Computed volume per atom, density and lattice parameter c for crystals of the WC type

The table lists the volume per atom, density and lattice parameter c of 6 crystals of the WC type, calculated with r2SCAN+D3(BJ)-ATM in the unnamed code. The mean atomic mass follows from the chemical formula alone.

| crystal | volume per atom (Å³) | mean atomic mass (u) | density (g/cm³) | c (Å) |
|---|---|---|---|---|
| MoP | 14.280 | 63.46 | 7.4 | 3.175 |
| TiTe | 20.893 | 87.73 | 7.0 | 3.625 |
| ZrTe | 23.941 | 109.41 | 7.6 | 3.861 |
| LuTe | 27.260 | 151.28 | 9.2 | 3.957 |
| HfAl | 19.207 | 102.74 | 8.9 | 4.822 |
| LuSc | 26.527 | 109.96 | 6.9 | 5.283 |

As a tendency, the mean atomic mass increases with the volume per atom. An exception appears when TiTe is compared with HfAl. With a volume per atom of 20.893 Å³ against 19.207 Å³, TiTe has the larger volume per atom, while its mean atomic mass (87.73 u) is lower than that of HfAl (102.74 u).